**Band gap, effective electron mass and effective hole mass in crystals that contain phosphorus**

For 11 crystals that contain phosphorus, we calculated the band gap, effective electron mass and effective hole mass with mBJ, using VASP 6.6.1. The results are collected in the table that follows. Before these calculations, each structure was relaxed with another method, PBEsol.

| crystal | structure | band gap (eV) | electron mass (mₑ) | hole mass (mₑ) |
|---|---|---|---|---|
| In4SbAs2P | P-42m | 0.464 | 0.05 | 0.11 |
| In3SbP2 | I-4m2 | 0.717 | 0.08 | 0.17 |
| In3AsP2 | I-4m2 | 1.241 | 0.09 | 0.20 |
| Al2InSbP2 | I-4m2 | 1.638 | 0.31 | 0.30 |
| GaAlP2 | P3m1 | 2.353 | 0.33 | 0.40 |
| Al5As2P3 | R3m | 1.994 | 0.37 | 0.43 |
| Al3AsP2 | P3m1 | 2.078 | 0.37 | 0.38 |
| Al3SbAsP | P3m1 | 1.131 | 0.38 | 0.30 |
| GaInP2N4O2 | P1 | 4.094 | 0.47 | 2.29 |
| Ca2PI | R-3m | 2.233 | 0.52 | 0.92 |
| CsInP2S6 | Imm2 | 1.515 | 1.00 | 0.95 |

The largest effective electron mass belongs to CsInP2S6 (1.00 mₑ), while In4SbAs2P has the smallest (0.05 mₑ). The effective hole mass and the effective electron mass are broadly linked, in that crystals with a larger effective hole mass mostly show a larger effective electron mass.

One exception is GaAlP2. Its effective hole mass of 0.40 mₑ is larger than the 0.30 mₑ of Al3SbAsP, but its effective electron mass, at 0.33 mₑ, is smaller than that of Al3SbAsP, at 0.38 mₑ. On average, the effective electron mass is 0.21 mₑ for the 4 crystals that contain antimony and 0.45 mₑ for the remaining ones.